# Results for crystals of space group R-3m that contain silicon: band gaps

For 8 crystals of space group R-3m that contain silicon, the band gaps were calculated with LDA using CP2K, and the results are collected in the table below. The crystal structures were relaxed beforehand with PBEsol. The mean atomic mass in the table is not a calculated result but follows directly from the chemical formula.

```
crystal     mean atomic mass (u)  band gap (eV)
TiNiSi4                    36.48          0.000
Mn2GaCo4Si                 55.43          0.000
Cr6GaSi                    51.22          0.000
CoNiSi4                    38.33          0.000
SiGe                       50.36          0.420
ZnSiN2                     30.37          2.142
Na4MnSiF12                 22.39          2.571
Na4TiSiF12                 21.99          4.935
```

For Na4MnSiF12, the mean atomic mass is 22.39 u and the band gap 2.571 eV. For Na4TiSiF12, the figures are 21.99 u and 4.935 eV, so a similar mean atomic mass comes with a clearly different band gap. As a rule, though not in every case, the band gap is smaller where the mean atomic mass is higher. For SiGe and TiNiSi4 the pattern is reversed: SiGe has the higher mean atomic mass (50.36 u vs 36.48 u) but the larger band gap (0.420 eV vs 0.000 eV).